# Calculated elastic constant C13, elastic constant C44, minimum direct gap and elastic constant C33 for crystals of three elements

The table below lists elastic constant C13, elastic constant C44, minimum direct gap and elastic constant C33 for 19 crystals of three elements, all calculated with PW91 in SIESTA 5.4.2.

```
crystal	C13 (GPa)	C44 (GPa)	minimum direct gap (eV)	C33 (GPa)
Sc2InN3 (I4/mmm)	116.9	136.67	0.567	318
AlInO3 (R3m)	116.5	101.40	2.113	304
ScInN2 (P4/mmm)	116.3	126.53	0.513	275
YGaN2 (P-4m2)	104.5	36.35	1.659	157
AlInO3 (R-3c)	82.8	91.98	1.870	293
MgZn2N2 (P-3m1)	82.3	72.03	0.286	175
Y2InN3 (P-3m1)	77.1	70.34	1.938	289
LiNbO3 (R3c)	58.3	31.33	3.342	205
MgSiP2 (I-42d)	58.0	48.82	1.403	77
ZnCd2S3 (I-4m2)	53.8	29.64	1.342	82
CdHgS2 (P3m1)	46.7	14.22	0.460	92
Cd2SeS (R3m)	36.2	13.32	0.699	84
Mg2SeS (R3m)	32.5	15.06	2.649	84
HgCdTe2 (P3m1)	25.3	11.14	0.153	63
KAgCl2 (P-3m1)	21.3	7.12	2.840	53
RbAgCl2 (P-3m1)	20.1	5.59	2.744	53
KMgAs (P4/nmm)	14.6	13.83	1.180	38
KMgBi (P4/nmm)	11.4	9.74	0.402	32
KCaI3 (P4/mbm)	8.9	6.76	3.768	38
```

The elastic constant C44 of Sc2InN3 is highest in the table at 136.67 GPa, while that of RbAgCl2 is lowest at 5.59 GPa. In most cases the crystal with the higher elastic constant C44 also has the higher elastic constant C13. Not every pair follows it. For MgZn2N2 the elastic constant C44 is 72.03 GPa and for YGaN2 it is 36.35 GPa, but the elastic constant C13 of MgZn2N2 (82.3 GPa) is lower than that of YGaN2 (104.5 GPa).